The following table collects calculated lattice parameter a, elastic constant C33 and band gap for 10 crystals of space group I-4m2 that contain selenium. We obtain them with PBEsol in the unnamed plane-wave code.

\begin{tabular}{lrrr}
\hline
crystal & a (Å) & C33 (GPa) & band gap (eV) \\
\hline
Zn3Cd2SeS4 & 3.9300 & 92.4 & 1.21 \\
In2CuBiSe2 & 4.3697 & 58.1 & 0.00 \\
In2CuSbSe2 & 4.3231 & 64.7 & 0.00 \\
In2CuAsSe2 & 4.1885 & 77.1 & 0.00 \\
MgHg4Se5 & 4.3278 & 58.2 & 0.00 \\
In2CuPSe2 & 4.1254 & 83.6 & 0.00 \\
Cd5TeSe2S2 & 4.3020 & 62.1 & 0.42 \\
Mg2Cd3Se5 & 4.2720 & 59.4 & 1.20 \\
Mg2Zn2HgSe5 & 4.1258 & 71.0 & 0.89 \\
Al2CuPSe2 & 3.8900 & 105.1 & 0.92 \\
\hline
\end{tabular}

As a rule, the elastic constant C33 is lower where the lattice parameter a is larger. In2CuSbSe2 runs against this tendency: its lattice parameter a is larger than that of Mg2Cd3Se5 (4.3231 Å against 4.2720 Å), yet its elastic constant C33 is higher (64.7 GPa against 59.4 GPa). When one element moves down its group and the rest stays the same, the elastic constant C33 decreases each time: In2CuPSe2 83.6 GPa, In2CuAsSe2 77.1 GPa, In2CuSbSe2 64.7 GPa, In2CuBiSe2 58.1 GPa.